The formation energies of crystals that contain gallium, as calculated

Here are 7 crystals that contain gallium with their formation energies, calculated with RPA@r2SCAN using VASP. These calculations start from structures that had already been relaxed with r2SCAN+rVV10. Unlike the other columns, the mean atomic mass is simply worked out from the formula.

\begin{tabular}{lrrr}
\hline
crystal & structure & mean atomic mass (u) & formation energy (eV/atom) \\
\hline
GaB5N6 & P-62m & 17 & -0.9637 \\
GaB2N3 & Amm2 & 22 & -0.8392 \\
GaBN2 & P-6m2 & 27 & 0.1058 \\
GaBN2 & Amm2 & 27 & -0.5786 \\
Ga2BN3 & Amm2 & 32 & -0.5123 \\
Ga5BN6 & P-62m & 37 & -0.2827 \\
Ga2PN & Amm2 & 46 & -0.0136 \\
\hline
\end{tabular}

Of all the crystals here, GaBN2 (P-6m2) has the highest formation energy (0.1058 eV/atom) and GaB5N6 the lowest (-0.9637 eV/atom). Broadly speaking, a crystal with a higher mean atomic mass also has a higher formation energy, but the pattern is not strict. Against this, Ga5BN6 has a higher mean atomic mass than GaBN2 (P-6m2) (37 u against 27 u), while its formation energy is lower: -0.2827 eV/atom against 0.1058 eV/atom.